The values below were calculated, not measured. They cover formation energy and band gap for 6 crystals that contain chlorine and were obtained with PBE in Quantum ESPRESSO 7.5. The mean atomic mass was not calculated but followed from the formula.

```
crystal,mean atomic mass (u),formation energy (eV/atom),band gap (eV)
LiYNCl (R3m),36.33,-1.5764,3.5
Na2V3Cl8 (R-3m),37.11,-1.3898,1.2
MnZnCl4 (Cmmm),43.69,-1.0860,1.4
Cs2Au2Br5Cl (Fmm2),109.47,-1.0187,0.8
Hg2AsCl (R3m),127.89,-0.1762,0.0
NiAgAsCl (R3m),69.23,-0.1414,0.0
```

A tendency showed between formation energy and band gap: as one rose, the other mostly fell. Against this tendency, MnZnCl4 had a higher formation energy than Na2V3Cl8 (-1.0860 eV/atom and -1.3898 eV/atom) but a larger band gap (1.4 eV and 1.2 eV).